# Calculated mean nearest-neighbour distance, band gap, layer spacing and interlayer binding energy for sheets that contain sulfur

The following table gives the mean nearest-neighbour distance, band gap, layer spacing and interlayer binding energy for 11 sheets that contain sulfur. These values come from PBE+D3(BJ) calculations carried out in Quantum ESPRESSO.

| crystal | form | mean nearest-neighbour distance (Å) | band gap (eV) | layer spacing (Å) | binding energy of the two layers (J/m²) |
|---|---|---|---|---|---|
| Bi2S3 | parallel, S over S | 2.775 | 1.00 | 10.13 | 0.20 |
| B2TeS2 | turned 180°, S over S | 2.046 | 0.00 | 10.02 | 0.32 |
| Bi2Se2S | turned 180°, Se over Bi | 2.873 | 0.59 | 9.54 | 0.37 |
| GaInSeS | turned 180°, Se over S | 2.513 | 1.18 | 8.71 | 0.20 |
| Al2SeS | turned 180°, Se over S | 2.384 | 1.79 | 8.56 | 0.19 |
| In2SeS | turned 180°, S over In | 2.596 | 1.20 | 8.25 | 0.29 |
| InS | parallel, S over In | 2.532 | 1.37 | 8.05 | 0.29 |
| GaInS2 | parallel, S over Ga | 2.446 | 1.41 | 7.92 | 0.29 |
| Ga2SeS | parallel, S over Ga | 2.407 | 1.76 | 7.81 | 0.30 |
| BeSiCS | turned 180°, S over C | 1.890 | 0.00 | 6.55 | 0.28 |
| SnS2 | parallel, S over Sn | 2.583 | 1.34 | 5.94 | 0.28 |

The interlayer binding energy spans from 0.19 J/m² for Al2SeS to 0.37 J/m² for Bi2Se2S. No systematic trend connects the interlayer binding energy with the band gap in the table.